PBEsol calculations in GPAW gave the transverse speed of sound, shear modulus and band gap listed here for 7 crystals that contain titanium.

```
crystal	structure	transverse speed of sound (km/s)	shear modulus (GPa)	band gap (eV)
LiTiFePt	F-43m	2.3	54.1	0.00
Ti3Ga	P6_3/mmc	3.2	56.2	0.00
TiPdSi	half-Heusler	3.2	62.8	0.81
TiCrH	Amm2	3.6	74.1	0.00
TiGeO3	cubic perovskite	4.2	88.4	2.01
TiCoP	half-Heusler	4.4	111.3	1.41
Ti2GeSnO8	Cmm2	4.4	107.1	1.58
```

In most pairs of crystals, the one with the larger band gap also had the higher shear modulus. The comparison of TiGeO3 with TiCoP ran the other way. With 2.01 eV against 1.41 eV, TiGeO3 had the larger band gap, yet its shear modulus of 88.4 GPa was lower than the 111.3 GPa of TiCoP.